The table lists density of states near the Fermi level and density for 9 crystals that contain copper, calculated with PBEsol in the unnamed code.

```
crystal             DOS within 0.2 eV of the Fermi level (states/eV per atom)  density (g/cm³)
InCuSe2 (R3m)                                                             0.1              5.8
CuAg2Sn (Pmn2_1)                                                          0.3              9.8
Cu2Pd (I4/mmm)                                                            0.3             10.4
TlCu2Te2 (I4/mmm)                                                         0.3              8.3
In3Cu4Au (P-6m2)                                                          0.3              9.6
NiCuAgSn (R3m)                                                            0.4              9.8
ZrHfCu (I4mm)                                                             0.5             10.0
Hf2AlCu (P4/mmm)                                                          0.6             10.8
TaNbCo3Cu3 (P-6m2)                                                        0.8             10.9
```

A higher density of states near the Fermi level mostly goes with a higher density. An exception: NiCuAgSn has the higher density of states near the Fermi level (0.4 states/eV per atom against 0.3 states/eV per atom for Cu2Pd) but a lower density (9.8 g/cm³ against 10.4 g/cm³). With 10.9 g/cm³, TaNbCo3Cu3 tops the table in density. At the bottom is InCuSe2, with 5.8 g/cm³.